**Shear modulus, band gap and bulk modulus of crystals that contain sulfur from calculation**

This table holds calculated values, not measured ones: the shear modulus, band gap and bulk modulus of 9 crystals that contain sulfur, obtained with r2SCAN in the unnamed plane-wave code.

| crystal | shear modulus (GPa) | band gap (eV) | bulk modulus (GPa) |
|---|---|---|---|
| Li3VS4 (P-43m) | 6.69 | 2.182 | 12.71 |
| Mg6Se5S (R3) | 17.88 | 3.424 | 51.05 |
| ZnCdSeS (Pmm2) | 22.47 | 1.462 | 62.92 |
| In4Se3S3 (R32) | 22.70 | 0.238 | 73.93 |
| Pb4Se3S (Pm-3m) | 29.42 | 0.516 | 52.58 |
| Sn3PbSe3S (P4/mmm) | 30.67 | 0.000 | 55.10 |
| ZnCu2GeS4 (I-42m) | 37.10 | 0.774 | 83.29 |
| Cd2SO (P4/mmm) | 43.56 | 0.604 | 102.55 |
| Ge2SeS (P4/mmm) | 51.23 | 0.000 | 64.80 |

On the whole, the band gap is smaller where the shear modulus is higher, though not in every case. Compare ZnCu2GeS4 with In4Se3S3. Although ZnCu2GeS4 has the higher shear modulus, 37.10 GPa against 22.70 GPa, its band gap of 0.774 eV is larger than that of In4Se3S3, 0.238 eV. Another case I want to point out involves Cd2SO and Sn3PbSe3S. I obtain a shear modulus of 43.56 GPa for Cd2SO and 30.67 GPa for Sn3PbSe3S, so Cd2SO has the higher shear modulus. The band gap of Cd2SO, however, is larger, with 0.604 eV for Cd2SO against 0.000 eV for Sn3PbSe3S.